### Computed outward shift of the neighbours, maximum shift of a host atom and defect formation energy for point defects in crystals that contain tungsten

The table lists outward shift of the neighbours, maximum shift of a host atom and defect formation energy for 9 point defects in crystals that contain tungsten, calculated with r2SCAN+D3(BJ) in VASP 6.6.1.

\begin{tabular}{lrrrrr}
\hline
crystal & crystal structure & defect & mean outward shift of neighbours (Å) & max. shift of a host atom (Å) & defect formation energy (eV) \\
\hline
TaWSeS3 & P3m1 & W-on-Ta antisite, cell of 24 atoms & -0.030 & 0.05 & 0.8 \\
NbWSe4 & P-6m2 & Nb vacancy, cell of 23 atoms & 0.029 & 0.08 & 4.5 \\
WSeS & Pm & S vacancy (site 2 of 4), cell of 23 atoms & -0.053 & 0.09 & 3.6 \\
NbW2MoS8 & P3m1 & S vacancy (site 5 of 8), cell of 35 atoms & 0.005 & 0.10 & 3.4 \\
W4TeS7 & P3m1 & W vacancy (site 3 of 4), cell of 35 atoms & 0.069 & 0.12 & 6.5 \\
W2SeS3 & P3m1 & S-on-W antisite (next to 6 S), cell of 24 atoms & 0.050 & 0.14 & 6.7 \\
NbW2MoSe8 & P-6m2 & Se-on-W antisite, cell of 36 atoms & 0.138 & 0.21 & 4.6 \\
W2Se3S & Pmn2\_1 & W vacancy (next to 3 S and 3 Se), cell of 23 atoms & 0.030 & 0.41 & 5.3 \\
WMo3Se2S6 & Cm & Mo vacancy (site 1 of 3), cell of 23 atoms & 0.026 & 0.46 & 6.0 \\
\hline
\end{tabular}

Maximum shift of a host atom and defect formation energy tend to rise together: where maximum shift of a host atom is larger, defect formation energy is usually higher. The S vacancy in NbW2MoS8 and the Nb vacancy in NbWSe4 go against this tendency. The S vacancy in NbW2MoS8 has the larger maximum shift of a host atom (0.10 Å against 0.08 Å), yet its defect formation energy is lower: 3.4 eV against 4.5 eV. The Mo vacancy in WMo3Se2S6 has the largest maximum shift of a host atom, 0.46 Å. The W-on-Ta antisite in TaWSeS3 has the smallest, 0.05 Å. Defects here carry no charge. Energies are given for atoms exchanged with the pure elements.